## Results for films that contain oxygen: band gap and mean nearest-neighbour distance

For 6 films that contain oxygen, the band gap and mean nearest-neighbour distance were calculated with vdW-DF2, using SIESTA, and are collected in the table below.

```
crystal	crystal structure	film	band gap (eV)	mean nearest-neighbour distance (Å)
MgZnO2(001)	–	9 Å, Zn at the surface	1.3	2.1420
TiIrO4(100)	I-4m2	5.8 Å	0.0	1.9450
Mg2ZnSnO4(001)	–	9 Å, Sn at the surface	1.9	2.1379
Ta2O5(010)	Cmmm	6.6 Å	1.8	1.9572
CaMg2ZnO4(001)	–	9 Å, Ca at the surface	1.4	2.1231
Mg2ZnCuO4(001)	–	9 Å, Cu at the surface	0.0	2.1374
```

No clear connection between the band gap and the mean nearest-neighbour distance can be read from this table. With 2.1420 Å, the mean nearest-neighbour distance of MgZnO2(001) is the largest in the table. The mean nearest-neighbour distance of TiIrO4(100), 1.9450 Å, is the smallest.